### Maximum atomic spin moments of crystals of three elements

Calculations with PBE in VASP 6.6.1 provided the maximum atomic spin moments of the 16 crystals of three elements in the table. Structural relaxation was carried out beforehand with PBEsol. Mean atomic masses were computed from the formula of each crystal and are not results of the calculations.

```
crystal	structure	mean atomic mass (u)	max. spin moment of an atom (μB)
CoRhIr2	C2/m	136.6	1.52
MnHgTe2	Pmmm	127.7	4.12
Fe2Ni3Pt3	P4mm	109.1	3.04
BaCrSb2	I4/mmm	108.2	3.21
MnCdTe2	Pmmm	105.6	4.11
Mn3CrTe4	P-3m1	90.9	3.52
TiCo8W3	P-4m2	89.2	0.34
CeRu2Si2	I4/mmm	79.7	0.44
ZrVSe4	Pc	76.3	1.28
Mn2ZnSe4	spinel	70.2	3.61
BaCrS2	P4/nmm	63.4	3.39
BiFeO3	C2/m	62.6	3.03
VMnAs	P4/nmm	60.3	2.55
MnFeNi2	Pmmm	57.0	2.88
NbMnSi2	P2_1	51.0	1.26
InFeO3	R32	43.7	4.04
```

The data give no indication of a systematic dependence of the maximum atomic spin moment on the mean atomic mass. Grouping the table by whether the crystals contain tellurium gives a mean maximum atomic spin moment of 3.92 μB for those 3 crystals and 2.35 μB for the others.

The maximum atomic spin moment ranges from 0.34 μB for TiCo8W3 to 4.12 μB for MnHgTe2. With mean atomic mass values of 90.9 u and 89.2 u, Mn3CrTe4 and TiCo8W3 are nearly identical in this respect, yet their maximum atomic spin moment values, 3.52 μB and 0.34 μB, differ clearly.